What follows is a table of 7 films that contain tungsten with their surface energy and work function, each value calculated with PBEsol in VASP 6.6.1.

| crystal | crystal structure | film | surface energy (J/m²) | work function (eV) |
|---|---|---|---|---|
| WMo(010) | Pmm2 | 6.7 Å | 3.411 | 4.875 |
| WMoB4(11-20) | R3m | 7.5 Å | 3.354 | 4.944 |
| Nb2W3(010) | Fmmm | 9.0 Å | 3.081 | 4.693 |
| NbW(010) | Cmmm | 9.1 Å | 2.917 | 4.700 |
| WMoSi4(110) | C2/m | 5.9 Å | 2.527 | 4.997 |
| WP2(110) | C2/m | 11.6 Å | 1.584 | 4.955 |
| Ti2NbWO8(001) | Immm | 10.2 Å | 0.796 | 4.281 |

The work function and the surface energy do not seem to be connected in any obvious way here. The surface energy ranges from 0.796 J/m² for Ti2NbWO8(001) up to 3.411 J/m² for WMo(010). For WMoB4(11-20) and WP2(110) the work function is nearly the same, 4.944 eV against 4.955 eV, whereas the surface energy differs markedly, 3.354 J/m² against 1.584 J/m².